The calculated maximum gap near the Fermi level and maximum shift of a host atom of a set of point defects in crystals that contain bismuth

The table below lists the maximum gap near the Fermi level and maximum shift of a host atom of 19 point defects in crystals that contain bismuth, all calculated with rVV10 in the unnamed code.

```
crystal,crystal structure,defect,max. gap near the Fermi level (eV),max. shift of a host atom (Å)
BiBrO,P4/nmm,"Bi vacancy, cell of 23 atoms",2.2,0.23
Bi2SeO5,Aem2,"O vacancy (site 5 of 6), cell of 31 atoms",1.6,0.26
PbBi2Te4,R-3m,"Pb vacancy, cell of 27 atoms",0.7,0.29
In2Bi2As3Br3,–,"As-on-In antisite (next to 1 As and 5 Br), sheet, cell of 20 atoms",0.5,0.67
GeBiSbTe4,R-3m,"O interstitial, cell of 43 atoms",0.5,0.51
GeBi3SbTe7,P3m1,"Te vacancy (site 7 of 7), cell of 35 atoms",0.4,0.22
GeBi2Te4,R3m,"Ge-on-Bi antisite (site 2 of 2), cell of 28 atoms",0.4,0.24
Bi2Sb2Te5S,Cm,"Sb vacancy (site 1 of 2), cell of 29 atoms",0.4,0.14
SnBiSbTe4,R-3m,"Sn vacancy, cell of 41 atoms",0.4,0.17
Ge2BiSbTe5,R3m,"Ge vacancy (site 2 of 2), cell of 35 atoms",0.4,0.37
GeBiSbS4,R3m,"Ge-on-Bi antisite, cell of 28 atoms",0.4,0.31
BiCl,C2/m,"Bi vacancy (3-fold site), cell of 23 atoms",0.3,1.53
GeBi2Sb2S7,P3m1,"H interstitial, cell of 37 atoms",0.3,0.75
Bi4Te3Se3,R3m,"Te vacancy (site 1 of 3), cell of 29 atoms",0.3,0.21
GeBiSb3Se7,P3m1,"Se vacancy (site 5 of 7), cell of 35 atoms",0.3,0.38
GeBi4Te7,P-3m1,"Te interstitial, cell of 37 atoms",0.3,1.08
Bi2Sb2Te3Se3,R3m,"Se vacancy (site 2 of 3), cell of 29 atoms",0.2,0.23
GeBi2Sb2Te7,P3m1,"Ge-on-Bi antisite (site 1 of 2), cell of 36 atoms",0.2,0.15
GeBi3SbSe7,P3m1,"Sb-on-Se antisite (site 5 of 7), cell of 36 atoms",0.2,0.08
```

Of all the crystals here, the Bi vacancy in BiCl has the largest maximum shift of a host atom, at 1.53 Å, and the Sb-on-Se antisite in GeBi3SbSe7 the smallest maximum shift of a host atom, at 0.08 Å. There is no obvious pattern linking the maximum gap near the Fermi level to the maximum shift of a host atom in this set.